# Crystals that contain rubidium compared by band gaps

Using VASP 6.6.1 at the rSCAN level, we computed the band gaps of 11 crystals that contain rubidium. The table collects these results. Before the calculations, all structures were relaxed with a different method, PBEsol. The mean atomic mass is included for comparison. It is taken from the formula and does not depend on the calculations.

```
crystal	structure	band gap (eV)	mean atomic mass (u)
CsRbZrCl6	F-43m	4.06	58.0
RbBaI3	Pnma	3.98	120.7
RbIO3	R3m	2.77	52.1
CsRbTiCl6	F-43m	2.53	53.2
Rb3Ga4TlTe4Se4	C222	1.59	97.9
CsRbPbCl6	F-43m	1.59	70.9
Rb2Zr2Au2PN3	Fmm2	0.74	82.0
RbLuMg4Sb4	P2/m	0.55	84.5
Rb3Sb	P6_3/mmc	0.39	94.5
RbSrFe4As4	C2/m	0.00	69.6
Rb2Mg5Sn3	I4/mmm	0.00	64.9
```

In this table the band gap and the mean atomic mass show no clear relation to each other. The 3 crystals that contain chlorine have a mean band gap of 2.73 eV, the others one of 1.25 eV.